The table lists the work function, mean nearest-neighbour distance and surface energy of 15 films that contain indium, calculated with PBEsol in GPAW 26.7.0.

| crystal | crystal structure | film | work function (eV) | mean nearest-neighbour distance (Å) | surface energy (J/m²) |
|---|---|---|---|---|---|
| InBi(100) | P4/nmm | 14.7 Å | 4.1 | 3.09 | 0.52 |
| AlIn2Sb2P(010) | Imm2 | 6.6 Å | 4.7 | 2.62 | 0.60 |
| InAuSn2(110) | P4/mmm | 7.3 Å | 4.2 | 2.99 | 0.48 |
| InP(110) | rock salt | 3.9 Å | 4.7 | 2.53 | 0.61 |
| GaIn4Te5(100) | C2/m | 18.6 Å | 4.4 | 2.95 | 0.41 |
| InMo3Te3(0001) | P6_3/m | 11.4 Å | 4.6 | 2.77 | 0.92 |
| In3Ni2(0001) | P-3m1 | 10.5 Å | 4.2 | 2.62 | 1.23 |
| Sc2In(10-10) | P6_3/mmc | 4.3 Å | 3.6 | 2.91 | 1.46 |
| In3Pd2(11-20) | P-3m1 | 9.1 Å | 4.5 | 2.71 | 1.00 |
| In2Au(111) | antifluorite | 7.5 Å | 4.0 | 2.82 | 0.67 |
| SrIn3(0001) | P6_3/mmc | 10.0 Å | 3.2 | 3.19 | 0.63 |
| InBAs2(11-20) | P3m1 | 5.6 Å | 4.9 | 2.19 | 0.28 |
| Li2InAg(110) | F-43m | 6.9 Å | 3.8 | 2.71 | 0.87 |
| GaIn2Sb3(010) | Imm2 | 6.8 Å | 4.5 | 2.73 | 0.51 |
| LiIn(110) | CsCl type | 9.4 Å | 3.5 | 2.95 | 0.50 |

As a tendency, the mean nearest-neighbour distance decreases as the work function increases, so crystals with a larger work function mostly show a smaller mean nearest-neighbour distance. GaIn4Te5(100) goes against this tendency: its work function is larger than that of Li2InAg(110) (4.4 eV against 3.8 eV), yet its mean nearest-neighbour distance is larger (2.95 Å against 2.71 Å). The largest mean nearest-neighbour distance belongs to SrIn3(0001), at 3.19 Å, while InBAs2(11-20) has the smallest, at 2.19 Å.